## Calculated distance to the site's neighbours and substitution energy of point defects in crystals that contain iodine

The 8 point defects in crystals that contain iodine in the table below were calculated with SevenNet-0 in SevenNet, and for each we give the distance to the site's neighbours and substitution energy.

<table>
<tr><th>crystal</th><th>crystal structure</th><th>defect</th><th>mean distance to neighbours (Å)</th><th>substitution energy (eV)</th></tr>
<tr><td>ZnAg2I4</td><td>Pmn2_1</td><td>Li-doped, cell of 28 atoms</td><td>2.75</td><td>-0.7</td></tr>
<tr><td>SrCdPI</td><td>Pmm2</td><td>Hg-doped, cell of 32 atoms</td><td>2.42</td><td>0.1</td></tr>
<tr><td>CsRbSnI6</td><td>F-43m</td><td>Ga-doped, cell of 36 atoms</td><td>2.81</td><td>0.3</td></tr>
<tr><td>MgIBr</td><td>–</td><td>S-doped, sheet, cell of 36 atoms</td><td>2.42</td><td>1.0</td></tr>
<tr><td>Mg2AlIN2</td><td>I-4m2</td><td>Co-doped, cell of 30 atoms</td><td>1.96</td><td>2.3</td></tr>
<tr><td>Y2C2IBr</td><td>–</td><td>P-doped, sheet, cell of 24 atoms</td><td>2.66</td><td>3.1</td></tr>
<tr><td>YIO</td><td>–</td><td>Cl-doped, sheet, cell of 24 atoms</td><td>2.56</td><td>4.2</td></tr>
<tr><td>Ba2I2O</td><td>Ibam</td><td>P-doped, cell of 50 atoms</td><td>3.04</td><td>5.0</td></tr>
</table>

The substitution energy ranges from -0.7 eV for Li-doped ZnAg2I4 to 5.0 eV for P-doped Ba2I2O. In this table, the substitution energy shows no clear dependence on the distance to the site's neighbours. Each defect is neutral, and its energy is defined for atoms exchanged with the pure elements.